# Calculated substitution energy and density of states near the Fermi level of phosphorus-doped crystals

Each row of the table is one of 15 phosphorus-doped crystals. The columns give substitution energy and density of states near the Fermi level, calculated with PBEsol and the program VASP 6.6.1.

```
crystal,crystal structure,defect,substitution energy (eV),DOS within 0.4 eV of the Fermi level (states/eV per atom)
Hf2Ta3C5,R-3m,"P-doped, cell of 30 atoms",1.143,0.27
RuWO4,P-42_1m,"P-doped, cell of 24 atoms",3.999,0.28
Ta2NbC3,P-3m1,"P-doped, cell of 24 atoms",1.579,0.34
ScTaN2,P6_3/mmc,"P-doped, cell of 32 atoms",3.985,0.06
Pt2TeSe2S,Cm,"P-doped, cell of 36 atoms",0.124,0.27
In2FeS4,spinel,"P-doped, cell of 28 atoms",1.562,0.42
RuB2,Pmmn,"P-doped, cell of 24 atoms",1.449,0.29
CuS,P6_3/mmc,"P-doped, cell of 36 atoms",1.118,0.34
TiMoN2,P-3m1,"P-doped, cell of 36 atoms",3.142,0.39
RuO2,P4_2/mnm,"P-doped, cell of 24 atoms",3.504,0.66
ZrHfCN,R3m,"P-doped, cell of 32 atoms",3.147,0.26
Re2MoO9,Cmmm,"P-doped, cell of 24 atoms",6.961,0.39
WSiC2,P3m1,"P-doped, −0.5% biaxial strain in the (0001) plane, cell of 32 atoms",0.983,0.32
Ge7C,P3m1,"P-doped, cell of 32 atoms",-0.132,0.16
WMoN2,P6_3/mmc,"P-doped, cell of 32 atoms",2.132,0.40
```

The highest substitution energy in the table belongs to P-doped Re2MoO9, at 6.961 eV. The lowest belongs to P-doped Ge7C, at −0.132 eV. We look for a trend between the density of states near the Fermi level and the substitution energy. This table shows none. Split the table into two groups. The 3 crystals that contain oxygen have a mean substitution energy of 4.821 eV. The others have a mean of 1.686 eV.